Mean nearest-neighbour distance, band gap, effective electron mass and density of crystals that contain antimony

The table lists the mean nearest-neighbour distance, band gap, effective electron mass and density of 10 crystals that contain antimony, as calculated with PBE in VASP 6.6.1.

```json
[
  {"crystal": "Al3Ga2InSb6", "structure": "C2", "mean nearest-neighbour distance (Å)": 2.71, "band gap (eV)": 0.36, "electron mass (mₑ)": 0.03, "density (g/cm³)": 4.744},
  {"crystal": "Cs4Sb3As2P", "structure": "Cm", "mean nearest-neighbour distance (Å)": 3.03, "band gap (eV)": 0.43, "electron mass (mₑ)": 0.69, "density (g/cm³)": 3.822},
  {"crystal": "Al6Ga2SbP7", "structure": "Cm", "mean nearest-neighbour distance (Å)": 2.40, "band gap (eV)": 0.59, "electron mass (mₑ)": 0.26, "density (g/cm³)": 3.036},
  {"crystal": "AgSbO2", "structure": "Pmc2_1", "mean nearest-neighbour distance (Å)": 2.18, "band gap (eV)": 0.64, "electron mass (mₑ)": 0.34, "density (g/cm³)": 7.007},
  {"crystal": "B5Sb3As2", "structure": "R3m", "mean nearest-neighbour distance (Å)": 2.17, "band gap (eV)": 0.68, "electron mass (mₑ)": 0.32, "density (g/cm³)": 5.675},
  {"crystal": "Al3InSb2P2", "structure": "Cm", "mean nearest-neighbour distance (Å)": 2.49, "band gap (eV)": 0.82, "electron mass (mₑ)": 0.26, "density (g/cm³)": 3.915},
  {"crystal": "FeSbO3", "structure": "R3m", "mean nearest-neighbour distance (Å)": 1.95, "band gap (eV)": 0.85, "electron mass (mₑ)": 3.16, "density (g/cm³)": 5.560},
  {"crystal": "Zr4Co4BiSb3", "structure": "P-43m", "mean nearest-neighbour distance (Å)": 2.64, "band gap (eV)": 1.02, "electron mass (mₑ)": 1.69, "density (g/cm³)": 8.479},
  {"crystal": "Ti2AgSbO6", "structure": "R3", "mean nearest-neighbour distance (Å)": 1.99, "band gap (eV)": 2.18, "electron mass (mₑ)": 1.31, "density (g/cm³)": 5.109},
  {"crystal": "MgSbF5", "structure": "P2_1/c", "mean nearest-neighbour distance (Å)": 2.01, "band gap (eV)": 4.21, "electron mass (mₑ)": 0.92, "density (g/cm³)": 3.963}
]
```

Crystals with a larger band gap tend to have a larger effective electron mass as well. This does not hold for every pair. Al3InSb2P2 has a larger band gap than Cs4Sb3As2P (0.82 eV against 0.43 eV), but a smaller effective electron mass (0.26 mₑ against 0.69 mₑ). For MgSbF5 and FeSbO3, too, the tendency does not hold. The band gap of MgSbF5 is larger (4.21 eV against 0.85 eV), but an effective electron mass of 0.92 mₑ is calculated for MgSbF5, which is smaller than the 3.16 mₑ obtained for FeSbO3. The largest band gap in the table is found for MgSbF5 (4.21 eV), the smallest for Al3Ga2InSb6 (0.36 eV).

It should be kept in mind that some of these crystals exist only on paper. Calculations of this kind do not establish whether they can be made.